### Calculated interlayer binding energy, mean nearest-neighbour distance, band gap and layer spacing: sheets that contain indium

Calculated interlayer binding energy, mean nearest-neighbour distance, band gap and layer spacing of 10 sheets that contain indium are given below. Method: PBE+D3(BJ). Program: VASP.

```json
[
  {"crystal": "InSe", "form": "turned 180°, Se over a hollow", "binding energy of the two layers (J/m²)": 0.2997, "mean nearest-neighbour distance (Å)": 2.66, "band gap (eV)": 1.0, "layer spacing (Å)": 8.26},
  {"crystal": "In2Te3", "form": "turned 180°, Te over Te", "binding energy of the two layers (J/m²)": 0.2188, "mean nearest-neighbour distance (Å)": 2.93, "band gap (eV)": 0.0, "layer spacing (Å)": 10.90},
  {"crystal": "InS", "form": "turned 180°, S over S", "binding energy of the two layers (J/m²)": 0.1781, "mean nearest-neighbour distance (Å)": 2.53, "band gap (eV)": 1.5, "layer spacing (Å)": 8.80},
  {"crystal": "GaInTe2", "form": "parallel, Te over Ga", "binding energy of the two layers (J/m²)": 0.3023, "mean nearest-neighbour distance (Å)": 2.70, "band gap (eV)": 0.8, "layer spacing (Å)": 8.53},
  {"crystal": "InTe", "form": "turned 180°, Te over Te", "binding energy of the two layers (J/m²)": 0.1744, "mean nearest-neighbour distance (Å)": 2.82, "band gap (eV)": 1.2, "layer spacing (Å)": 9.65},
  {"crystal": "InAuSe2", "form": "turned 180°, Au over In", "binding energy of the two layers (J/m²)": 0.3730, "mean nearest-neighbour distance (Å)": 2.58, "band gap (eV)": 0.0, "layer spacing (Å)": 6.58},
  {"crystal": "InSbTe2Se", "form": "parallel, Te over In", "binding energy of the two layers (J/m²)": 0.4054, "mean nearest-neighbour distance (Å)": 2.93, "band gap (eV)": 0.0, "layer spacing (Å)": 9.77},
  {"crystal": "ZnIn2S4", "form": "parallel, S over S", "binding energy of the two layers (J/m²)": 0.3306, "mean nearest-neighbour distance (Å)": 2.43, "band gap (eV)": 0.0, "layer spacing (Å)": 12.99},
  {"crystal": "InBiTe2Se", "form": "parallel, Te over Se", "binding energy of the two layers (J/m²)": 0.4097, "mean nearest-neighbour distance (Å)": 2.96, "band gap (eV)": 0.4, "layer spacing (Å)": 9.76},
  {"crystal": "InSbTe3", "form": "turned 180°, Te over a deeper Te", "binding energy of the two layers (J/m²)": 0.4180, "mean nearest-neighbour distance (Å)": 2.98, "band gap (eV)": 0.0, "layer spacing (Å)": 9.91}
]
```

Interlayer binding energy and band gap tend to move in opposite directions: where interlayer binding energy is higher, band gap is mostly smaller. Against the tendency: interlayer binding energy 0.4097 J/m² for InBiTe2Se and 0.2188 J/m² for In2Te3, band gap 0.4 eV and 0.0 eV. The band gap of InBiTe2Se is thus larger despite its higher interlayer binding energy.